This table contains density, formation energy and density of states near the Fermi level of 10 crystals that contain nickel, computed at the PBE level with VASP 6.6.1.

| crystal | structure | density (g/cm³) | formation energy (eV/atom) | DOS within 0.2 eV of the Fermi level (states/eV per atom) |
|---|---|---|---|---|
| TmNi2B2C | I4/mmm | 8.197 | -0.477 | 1.36 |
| CoNiMo2 | Pmmm | 9.833 | 0.008 | 0.83 |
| Ti2Ni2As3F3 | R3 | 4.191 | -1.204 | 0.70 |
| MgNi3B | Pm-3m | 6.063 | -0.272 | 0.76 |
| HfNiPb5 | P4/mmm | 11.505 | 0.241 | 0.65 |
| Zr2Ni2Si3Ge | Pm | 6.069 | -0.414 | 0.57 |
| NiAs | rock salt | 7.459 | -0.034 | 0.64 |
| V2NiPtSi4 | Pm | 6.965 | -0.401 | 0.39 |
| CoNi2Pd | F-43m | 9.532 | 0.148 | 1.28 |
| NiCu2Pt | C2/m | 12.454 | -0.099 | 0.64 |

The formation energy is highest for HfNiPb5 and lowest for Ti2Ni2As3F3, with values of 0.241 eV/atom and -1.204 eV/atom respectively. In general, the formation energy is higher where the density is higher. One exception is given by TmNi2B2C and MgNi3B, with values of density of 8.197 g/cm³ and 6.063 g/cm³ and values of formation energy of -0.477 eV/atom and -0.272 eV/atom. Here the crystal with the higher density, TmNi2B2C, has the lower formation energy. A further exception is given by NiCu2Pt and CoNi2Pd: the density of NiCu2Pt is higher (12.454 g/cm³ against 9.532 g/cm³), yet its formation energy is lower (-0.099 eV/atom against 0.148 eV/atom).